### Results for crystals that contain tin: isotopically pure lattice thermal conductivity at 300 K, shear modulus and bulk modulus

The table below lists the isotopically pure lattice thermal conductivity at 300 K, shear modulus and bulk modulus of 9 crystals that contain tin, calculated with r2SCAN in the unnamed plane-wave code.

\begin{tabular}{lrrrr}
\hline
crystal & structure & lattice thermal conductivity at 300 K, single isotopes (W/(m K)) & shear modulus (GPa) & bulk modulus (GPa) \\
\hline
CdSnAs2 & I-42d & 9 & 25.58 & 55 \\
SnO2 & Pbcn & 29 & 91.48 & 200 \\
SnS2 & Fd-3m & 7 & 29.76 & 45 \\
Mg2SnO4 & Imma & 25 & 74.90 & 147 \\
Si5Sn & P3m1 & 55 & 56.96 & 83 \\
Cd2SnO4 & Pbam & 7 & 52.74 & 156 \\
GeSn3O8 & C2/m & 28 & 107.13 & 215 \\
Mg2SnO4 & Pbam & 11 & 89.88 & 149 \\
Cu2ZnSnS4 & I-42m & 10 & 31.88 & 77 \\
\hline
\end{tabular}

In general, the isotopically pure lattice thermal conductivity at 300 K is higher where the shear modulus is higher, with some exceptions. Not every pair follows the trend, however. GeSn3O8 has a higher shear modulus than Si5Sn, with 107.13 GPa compared with 56.96 GPa, but its isotopically pure lattice thermal conductivity at 300 K of 28 W/(m K) is lower than the 55 W/(m K) of Si5Sn.